For 8 crystals that contain silver I ran r2SCAN+D3(BJ) calculations in GPAW. The table shows the resulting band gaps. I took the crystal structures from an earlier relaxation with HSE06 and did not relax them again. The mean atomic mass in the table is taken from the formula and is not a calculation result.

| crystal | structure | mean atomic mass (u) | band gap (eV) |
|---|---|---|---|
| AlAgS2 | P3m1 | 49.74 | 2.3 |
| AlAgS2 | I-42d | 49.74 | 2.5 |
| Al2GaAg3S6 | P31m | 53.30 | 1.9 |
| AlGa2Ag3S6 | P31m | 56.87 | 1.5 |
| AgGaS2 | P3m1 | 60.43 | 1.3 |
| Al2AgAuS4 | I-4 | 60.88 | 1.8 |
| AlAg2BSe4 | I-4 | 71.18 | 1.8 |
| CdCuAgSiTe4 | I-4 | 102.79 | 0.6 |

I see a tendency for a higher mean atomic mass to come with a smaller band gap, with a few entries that don't follow it. It doesn't hold for every pair. For AlAg2BSe4 I get a mean atomic mass of 71.18 u and a band gap of 1.8 eV, for AgGaS2 a mean atomic mass of 60.43 u and a band gap of 1.3 eV, so AlAg2BSe4 has the higher mean atomic mass but its band gap is larger. The band gap ranges from 0.6 eV for CdCuAgSiTe4 up to 2.5 eV for AlAgS2 (I-42d).